### Table of distance to the site's neighbours and maximum atomic spin moment for point defects in crystals that contain iron

Listed below are 6 point defects in crystals that contain iron with their distance to the site's neighbours and maximum atomic spin moment, as obtained from r2SCAN calculations in the unnamed code.

| crystal | crystal structure | defect | mean distance to neighbours (Å) | max. spin moment of an atom (μB) |
|---|---|---|---|---|
| Fe3Ge | P6_3/mmc | 8.33% Ni | 2.573 | 2.746 |
| FeCo3 | P4/mmm | Ru-doped, cell of 32 atoms | 2.528 | 2.918 |
| FeCo2Si | Heusler | Pt-doped, cell of 32 atoms | 2.525 | 3.164 |
| Fe | bcc | 12.5% Pd | 2.517 | 2.959 |
| FeNi3 | Cu3Au type | Ru-doped, cell of 32 atoms | 2.515 | 3.244 |
| FeNi | C2 | 16.7% Co | 2.504 | 3.009 |

Where the maximum atomic spin moment is larger, the distance to the site's neighbours is mostly smaller. The tendency does not hold in every case. Compare Pt-doped FeCo2Si and Fe with 12.5% Pd: the former has the larger maximum atomic spin moment (3.164 μB against 2.959 μB), but its distance to the site's neighbours is larger (2.525 Å against 2.517 Å).